### Crystals of space group P-4m2, with calculated Debye temperature and longitudinal speed of sound

This table gives the Debye temperature and longitudinal speed of sound of 6 crystals of space group P-4m2. The values come from PBEsol+D3(BJ) calculations run in GPAW.

| crystal | elastic Debye temperature (K) | longitudinal speed of sound (km/s) |
|---|---|---|
| Hg2SeS | 141.0 | 3.11 |
| Cd2SeS | 192.3 | 3.89 |
| TlCuS2 | 219.0 | 3.97 |
| GaInN2 | 460.2 | 6.34 |
| B2SbAs | 559.7 | 6.72 |
| B2AsP | 830.7 | 9.13 |

The order by longitudinal speed of sound and the order by Debye temperature are identical for every crystal in the table. The longitudinal speed of sound ranges from 3.11 km/s for Hg2SeS to 9.13 km/s for B2AsP. Split the table by whether the crystals contain sulfur. The 3 that do have a mean longitudinal speed of sound of 3.66 km/s. The others average 7.40 km/s.